Density of states near the Fermi level and lattice parameter a computed for crystals of space group P6/mmm that contain copper

GPAW was used to calculate the density of states near the Fermi level and lattice parameter a of 11 crystals of space group P6/mmm that contain copper with PBE, and the results were entered in the table.

```
crystal   DOS within 0.2 eV of the Fermi level (states/eV per atom)   a (Å)
CdCu5                                                          0.35  4.9082
CaCu5                                                          0.42  5.1400
YCu5                                                           0.57  5.0609
LaCu3Sn2                                                       0.50  5.8286
LiCu2                                                          0.29  4.2528
CuGe                                                           0.41  5.1892
LiCu5                                                          0.30  4.8941
LaCu2                                                          0.65  4.3548
Zn4CuRu                                                        0.43  4.2015
Zn4NiCu                                                        0.29  4.1892
Zn4FeCu                                                        0.52  4.2007
```

The density of states near the Fermi level of a crystal here gave no useful indication of its lattice parameter a. Averaged over the 3 crystals that contain zinc, the lattice parameter a was 4.1971 Å, and over the rest 4.9536 Å.